Mean nearest-neighbour distance, density of states at the Fermi level and lattice parameter c for a set of crystals of the CdI2 type

For 7 crystals of the CdI2 type we calculated the mean nearest-neighbour distance, density of states at the Fermi level and lattice parameter c with rVV10, running the unnamed code, and the results are summarised below.

| crystal | mean nearest-neighbour distance (Å) | DOS at the Fermi level (states/eV per atom) | c (Å) |
|---|---|---|---|
| GeSe2 | 2.6359 | 0.381 | 5.913 |
| RhTe2 | 2.7005 | 0.624 | 5.554 |
| IrTe2 | 2.7089 | 0.680 | 5.568 |
| CrTe2 | 2.7234 | 0.529 | 6.164 |
| WTe2 | 2.7801 | 0.346 | 7.194 |
| TiTe2 | 2.8007 | 0.514 | 6.621 |
| ZrTe2 | 2.9368 | 0.315 | 6.736 |

The density of states at the Fermi level generally runs against the lattice parameter c: where one is larger, the other is usually lower. Compare IrTe2 and RhTe2: 5.568 Å against 5.554 Å for the lattice parameter c, but 0.680 states/eV per atom against 0.624 states/eV per atom for the density of states at the Fermi level, so the density of states at the Fermi level of IrTe2 is higher despite its larger lattice parameter c. The largest lattice parameter c belongs to WTe2 (7.194 Å), the smallest lattice parameter c to RhTe2 (5.554 Å).